Crystals that contain arsenic: band gaps

For 7 crystals that contain arsenic, the band gaps were calculated with r2SCAN. The calculations were done in GPAW 26.7.0. The table shows the results. The structures used here come from an earlier relaxation with PBEsol. The mean atomic mass follows from the formula alone. No calculation was needed for it.

| crystal | mean atomic mass (u) | band gap (eV) |
|---|---|---|
| Hg2AsBr (P3m1) | 139 | 0.0 |
| SrPd2As2 (I4/mmm) | 90 | 0.0 |
| AlTlAsP (P3m1) | 84 | 0.2 |
| Ga2InAs3 (P3m1) | 80 | 0.3 |
| Y2AlGaAs4 (Cm) | 72 | 0.8 |
| CaZn2As2 (P-3m1) | 64 | 0.9 |
| PbAs2O6 (P-31m) | 50 | 2.7 |

In most cases, a larger band gap goes with a lower mean atomic mass.